The table lists the minimum direct gaps of 16 crystals that contain oxygen, calculated with LDA in VASP. We use crystal structures that r2SCAN relaxed beforehand. The formula alone fixes the mean atomic mass, so this column does not depend on the calculations.

| crystal | structure | minimum direct gap (eV) | mean atomic mass (u) |
|---|---|---|---|
| La4NiO8 | Cmmm | 0.60 | 57.10 |
| MgZn2CdO4 | Amm2 | 0.68 | 41.43 |
| GaInCu2O4 | C2/m | 0.77 | 46.95 |
| SrTiGa2O6 | P4/mmm | 0.80 | 37.09 |
| MgSb2O6 | P4_2/mnm | 1.36 | 40.42 |
| ZrTiGe2O6 | P4/mmm | 1.59 | 38.03 |
| Y2HfGeO7 | Cm | 2.32 | 49.18 |
| Ge2SnO6 | C2/c | 2.39 | 40.00 |
| Nb2O5 | Pmmn | 2.93 | 37.97 |
| SnSe2O6 | Pa-3 | 2.95 | 41.41 |
| GeO2 | P6_222 | 3.29 | 34.88 |
| KLaHf2O6 | Amm2 | 3.62 | 63.10 |
| La4Y2O9 | C2/m | 3.83 | 58.50 |
| SrHfO3 | R-3 | 4.52 | 62.82 |
| BaWO4 | I4_1/a | 4.60 | 64.19 |
| Al3GaO6 | R-3 | 4.96 | 24.67 |

The data give no clear link between the minimum direct gap and the mean atomic mass. Although the mean atomic mass of MgZn2CdO4 (41.43 u) almost equals that of SnSe2O6 (41.41 u), their minimum direct gaps differ clearly: 0.68 eV against 2.95 eV.